Crystals that contain copper: calculated degree of spin polarisation near the Fermi level, mean nearest-neighbour distance and density of states near the Fermi level

The table below gives the degree of spin polarisation near the Fermi level, mean nearest-neighbour distance and density of states near the Fermi level for 10 crystals that contain copper, all of them calculated with rev-vdW-DF2 in VASP.

```
crystal    structure  degree of spin polarisation (%)  mean nearest-neighbour distance (Å)  DOS within 0.2 eV of the Fermi level (states/eV per atom)
CuGeO3          Pmma                             42.3                               1.8111                                                       0.25
CuGeO2            Cm                             51.3                               1.9416                                                       0.43
ZnCu2SnO5       P3m1                             29.6                               1.9657                                                       0.55
CdCu2SnO4       P4mm                              5.8                               2.0271                                                       0.30
CuSn3O4         I4mm                             12.0                               2.0606                                                       0.29
VCuP2S6           C2                             98.5                               2.1291                                                       0.49
FeCuTeSe        Pmm2                             24.0                               2.4604                                                       0.83
CuBr2      CdI2 type                             70.3                               2.5785                                                       1.14
CoCuTe3         C2/m                             21.6                               2.5811                                                       0.80
FeCuI4          P2/m                             29.6                               2.7370                                                       1.02
```

Of the crystals in the table, FeCuI4 has the largest mean nearest-neighbour distance, 2.7370 Å, and CuGeO3 has the smallest, 1.8111 Å. Crystals with a higher density of states near the Fermi level tend to have a larger mean nearest-neighbour distance as well, although the trend is not strict. An exception is CuGeO2: its density of states near the Fermi level of 0.43 states/eV per atom is higher than that of CuSn3O4 (0.29 states/eV per atom), but its mean nearest-neighbour distance is smaller, 1.9416 Å compared with 2.0606 Å.